Density, shear modulus and volume per atom in a set of crystals of space group P2/m

Below are the density, shear modulus and volume per atom of 9 crystals of space group P2/m. We calculated them with EAM, using LAMMPS.

<table>
<tr><th>crystal</th><th>density (g/cm³)</th><th>shear modulus (GPa)</th><th>volume per atom (Å³)</th></tr>
<tr><td>Fe3CoNi8</td><td>8.665</td><td>68</td><td>11.116</td></tr>
<tr><td>Fe3CoPd8</td><td>10.823</td><td>59</td><td>13.781</td></tr>
<tr><td>Fe3NiAu4</td><td>14.941</td><td>39</td><td>14.088</td></tr>
<tr><td>Fe3CoPt8</td><td>18.217</td><td>74</td><td>13.575</td></tr>
<tr><td>Fe3Au5</td><td>16.094</td><td>44</td><td>14.863</td></tr>
<tr><td>CoNi2Pd</td><td>9.668</td><td>60</td><td>12.141</td></tr>
<tr><td>Co5NiCu2</td><td>8.850</td><td>64</td><td>11.269</td></tr>
<tr><td>CoNiPd2</td><td>10.390</td><td>56</td><td>13.203</td></tr>
<tr><td>Co2Ni4PdPt</td><td>11.436</td><td>63</td><td>11.873</td></tr>
</table>

Compare the shear modulus with the volume per atom. In most cases the crystal whose shear modulus is higher has the smaller volume per atom. Compare Fe3CoPt8 and Co2Ni4PdPt. Fe3CoPt8 has the higher shear modulus, 74 GPa against 63 GPa. But its volume per atom, 13.575 Å³, is larger than the 11.873 Å³ of Co2Ni4PdPt. In the series Fe3CoNi8 68 GPa, Fe3CoPd8 59 GPa, Fe3CoPt8 74 GPa, one element moves down a group. The shear modulus does not change in one direction, though. Of all the crystals here, Fe3CoPt8 has the highest shear modulus: 74 GPa. At the other end sits Fe3NiAu4, with 39 GPa.